For 9 point defects in crystals that contain tellurium we give the maximum gap near the Fermi level and defect formation energy. All values were computed with PBE using Quantum ESPRESSO 7.5.

| crystal | crystal structure | defect | max. gap near the Fermi level (eV) | defect formation energy (eV) |
|---|---|---|---|---|
| CrSiTe3 | – | Cr-on-Si antisite, sheet, cell of 30 atoms | 0.264 | 1.2 |
| BiSbTe2Se | – | Te vacancy (next to 3 Sb), sheet, cell of 34 atoms | 0.430 | 1.4 |
| MgPbTeSe | R3m | Te vacancy, cell of 27 atoms | 0.499 | 1.6 |
| Ge2SnTe3 | Cm | Ge vacancy (site 2 of 2), cell of 23 atoms | 0.558 | 0.5 |
| TeSe2 | P4_32_12 | Te vacancy, cell of 23 atoms | 0.574 | 0.6 |
| Ge5Te4S | Cm | Ge vacancy (site 2 of 5), cell of 29 atoms | 0.683 | 0.4 |
| ZnTe | I-4m2 | Zn-on-Te antisite, −1% biaxial strain in the (001) plane, cell of 32 atoms | 0.719 | 3.9 |
| PbTe | rock salt | F interstitial, cell of 33 atoms | 0.847 | -1.9 |
| CaTe | rock salt | Cu interstitial, cell of 33 atoms | 1.226 | 1.6 |

The maximum gap near the Fermi level and the defect formation energy appear unrelated for these crystals. The Cu interstitial in CaTe has the largest maximum gap near the Fermi level in the table (1.226 eV) and the Cr-on-Si antisite in CrSiTe3 the smallest (0.264 eV). We treat the defects as neutral. Their energies refer to exchange of atoms with the pure elements.